Table of ionisation energy and band gap for films with (10-10) faces

For 8 films with (10-10) faces, the table gives the ionisation energy and band gap as we calculate them with PBEsol, using Quantum ESPRESSO.

\begin{tabular}{lrrrr}
\hline
crystal & crystal structure & film & ionisation energy (eV) & band gap (eV) \\
\hline
AlN(10-10) & wurtzite & 5.4 Å & 5.8 & 2.58 \\
Sn2PbSe2S(10-10) & P-3m1 & 7.3 Å & 4.9 & 0.45 \\
Ga2SbAs(10-10) & – & 8 Å, As at the surface & 5.1 & 0.67 \\
SiC(10-10) & P6\_3mc & 8.0 Å, H-capped & 5.0 & 2.64 \\
YAuO2(10-10) & P6\_3/mmc & 12.2 Å & 5.6 & 2.53 \\
YF3(10-10) & P-3m1 & 17.0 Å & 9.0 & 7.21 \\
Ge(10-10) & P6\_3/mmc & 6.9 Å, H-capped & 4.4 & 0.87 \\
MgPb3S4(10-10) & R-3m & 3.5 Å & 4.3 & 0.18 \\
\hline
\end{tabular}

As a tendency, the table pairs a larger band gap with a higher ionisation energy. The tendency does not hold for SiC(10-10) and YAuO2(10-10). Although SiC(10-10) has the larger band gap of the two, 2.64 eV against 2.53 eV, its ionisation energy of 5.0 eV is lower than the 5.6 eV of YAuO2(10-10). MgPb3S4(10-10) gives the smallest band gap we find in this table, 0.18 eV, while YF3(10-10) gives the largest band gap, 7.21 eV.